**Table of formation energy, density and shear modulus for crystals that contain carbon**

For 13 crystals that contain carbon I have put together the formation energy, density and shear modulus below. None of these numbers are measured. They come from PBEsol calculations run in the unnamed plane-wave code.

```
crystal        structure  formation energy (eV/atom)  density (g/cm³)  shear modulus (GPa)
CuAg2SeC3S2N3         Cm                      0.2785             3.34                  9.3
SrScC4              C2/m                     −0.0066             3.59                 42.0
Si5Sn2C             Cmm2                      0.3386             4.01                 43.5
Cr4C3N             Pm-3m                     −0.0654             6.46                138.2
Zr3C2               R-3c                     −0.6958             6.56                 83.0
TiMo2CN2           P-6m2                     −0.9069             7.89                238.3
HfTiC               Cmmm                     −0.6829             9.17                110.2
TaVC2               R-3m                     −0.5776            10.74                231.2
TiTa2CN2           P-6m2                     −1.0659            11.85                183.1
Hf3TaSiC            Aem2                     −0.4543            13.37                121.8
Ta2WC3              Cmcm                     −0.3919            15.05                233.0
Ta2WC3              C2/m                     −0.3978            15.06                226.3
Ta3WC2              P3m1                     −0.5320            15.67                155.1
```

There is a tendency for a higher density to go with a higher shear modulus. It is a tendency, not a strict rule. An example that does not fit is Ta3WC2, whose density of 15.67 g/cm³ is higher than the 7.89 g/cm³ of TiMo2CN2, while its shear modulus, at 155.1 GPa, is lower than the 238.3 GPa of TiMo2CN2. If you separate out the 6 crystals that contain tantalum, their mean shear modulus is 191.8 GPa, compared with 94.9 GPa for the rest. TiMo2CN2 has the highest shear modulus in the table, at 238.3 GPa. The lowest shear modulus belongs to CuAg2SeC3S2N3, at 9.3 GPa.